**Crystals of space group R3m and their calculated maximum zone-centre phonon frequencies without LO shift**

This table reports calculated maximum zone-centre phonon frequencies without LO shift for 8 crystals of space group R3m. The calculations used CHGNet 0.3.0+D3(BJ) in the chgnet package. The column for mean atomic mass is derived from the formula and does not depend on the calculations.

```
crystal  mean atomic mass (u)  max. phonon at Γ, no LO shift (cm⁻¹)
MoSe2                   84.63                                307.25
BiSbTe3                142.71                                140.99
AlInP2                  50.94                                302.72
BaTiO3                  46.64                                536.42
InS                     73.44                                234.55
InSe                    96.90                                166.35
GaAlSb2                 85.06                                280.45
AlInAs2                 72.91                                236.83
```

The data show a tendency for the maximum zone-centre phonon frequency without LO shift to be lower in crystals whose mean atomic mass is higher. MoSe2 and AlInAs2 run counter to this trend. The mean atomic mass is 84.63 u for MoSe2 and 72.91 u for AlInAs2, whereas the maximum zone-centre phonon frequency without LO shift is 307.25 cm⁻¹ and 236.83 cm⁻¹, so that the maximum zone-centre phonon frequency without LO shift of MoSe2 is higher despite its higher mean atomic mass. The maximum zone-centre phonon frequency without LO shift ranges from 140.99 cm⁻¹ for BiSbTe3 to 536.42 cm⁻¹ for BaTiO3.